For 12 crystals of space group R3m, the formation energy and volume per atom were calculated with VASP 6.6.1 at the PBEsol level and are given in the table. Unlike the other columns, the mean atomic mass is not calculated but taken from the formula.

```
crystal,formation energy (eV/atom),volume per atom (Å³),mean atomic mass (u)
Hf6GeSnC6,-0.0722,16.745,95.3
MgHgAsBr,-0.4235,29.985,94.9
GaAgTeO,-0.3939,18.737,80.3
CuGeTeS,-0.0947,18.933,74.0
KNbSe3,-0.7722,26.516,73.8
Sc2Ni2SnSe,-0.8390,17.477,67.5
Al3In2As3N2,-0.1995,19.442,56.3
NaLiTa3MnO8,-2.3158,11.946,54.0
Na2Zr3Cl8,-1.7001,23.089,46.4
ScB4As5,-0.0316,15.405,46.3
Mg5TeSeS3,-1.2181,25.167,42.4
Si9Sn,0.0664,21.287,37.1
```

No clear relation between the formation energy and the volume per atom can be seen in this table. Of all crystals in the table, MgHgAsBr has the largest volume per atom, at 29.985 Å³. NaLiTa3MnO8 has the smallest, at 11.946 Å³.